Computed values of density of states near the Fermi level, density, volume per atom and lattice parameter c for crystals with the hcp structure

The table lists the density of states near the Fermi level, density, volume per atom and lattice parameter c of 6 crystals with the hcp structure, calculated with RPBE in GPAW 26.7.0.

<table>
<tr><th>crystal</th><th>DOS within 0.2 eV of the Fermi level (states/eV per atom)</th><th>density (g/cm³)</th><th>volume per atom (Å³)</th><th>c (Å)</th></tr>
<tr><td>Mg</td><td>0.44</td><td>1.7</td><td>23.62</td><td>5.20</td></tr>
<tr><td>Pb</td><td>0.60</td><td>10.4</td><td>33.01</td><td>6.03</td></tr>
<tr><td>Ru</td><td>0.87</td><td>12.0</td><td>13.94</td><td>4.31</td></tr>
<tr><td>Be</td><td>0.06</td><td>1.8</td><td>8.21</td><td>3.60</td></tr>
<tr><td>Nb</td><td>1.43</td><td>8.2</td><td>18.88</td><td>5.25</td></tr>
<tr><td>Cd</td><td>0.29</td><td>7.8</td><td>23.86</td><td>5.83</td></tr>
</table>

The lattice parameter c and the volume per atom tend to increase together across the table. Nb and Mg are one exception. Nb has the larger lattice parameter c of the two, 5.25 Å compared with 5.20 Å, while its volume per atom, 18.88 Å³, is smaller than that of Mg, 23.62 Å³. The largest and smallest values of the lattice parameter c are those of Pb (6.03 Å) and Be (3.60 Å).